### Sheets that contain tin: band gap and ionisation energy

For 6 sheets that contain tin I calculated the band gap and ionisation energy with vdW-DF-cx, using SIESTA 5.4.2. The results are in the table below.

```json
[
  {"crystal": "SnO", "form": "4 layers", "band gap (eV)": 0.305, "ionisation energy (eV)": 4.09},
  {"crystal": "GeSnSb4Te8", "form": "single layer", "band gap (eV)": 0.633, "ionisation energy (eV)": 4.75},
  {"crystal": "SnI2", "form": "single layer", "band gap (eV)": 2.239, "ionisation energy (eV)": 5.70},
  {"crystal": "NiSnBr4", "form": "single layer", "band gap (eV)": 0.420, "ionisation energy (eV)": 5.89},
  {"crystal": "GeSnSe4", "form": "single layer", "band gap (eV)": 0.286, "ionisation energy (eV)": 5.95},
  {"crystal": "PtSnS4", "form": "2 layers", "band gap (eV)": 1.169, "ionisation energy (eV)": 6.14}
]
```

The largest band gap in the table belongs to SnI2 (2.239 eV), the smallest to GeSnSe4 (0.286 eV). Ionisation energy does not follow band gap in any obvious way in these data.